## Crystals that contain tin: densities of states near the Fermi level

The table below lists the densities of states near the Fermi level of 8 crystals that contain tin, which we calculate with LDA (VWN) in FLEUR. The crystal structures used here are relaxed beforehand with PBEsol. The formula gives the mean atomic mass, so no calculation enters it.

```
crystal           mean atomic mass (u)  DOS within 0.2 eV of the Fermi level (states/eV per atom)
Si2Ge3Sn (P3m1)                     65                                                      0.058
SiSn (P3m1)                         73                                                      0.180
SnP3 (R-3m)                         53                                                      0.235
CuAgSn (I4/mmm)                     97                                                      0.324
NiCu3Ag2Sn2 (Pm)                    88                                                      0.347
PtSnTe4 (P2/m)                     137                                                      0.381
NiAuSn8 (C222)                     121                                                      0.397
Ge3Sn4 (C2/m)                       99                                                      0.459
```

In most cases, a higher mean atomic mass goes together with a higher density of states near the Fermi level. Compare PtSnTe4 with Ge3Sn4: PtSnTe4 has the higher mean atomic mass, 137 u against 99 u, while its density of states near the Fermi level of 0.381 states/eV per atom is lower than the 0.459 states/eV per atom of Ge3Sn4. The table places Ge3Sn4 at one end of the density of states near the Fermi level range, with 0.459 states/eV per atom, and Si2Ge3Sn at the other, with 0.058 states/eV per atom.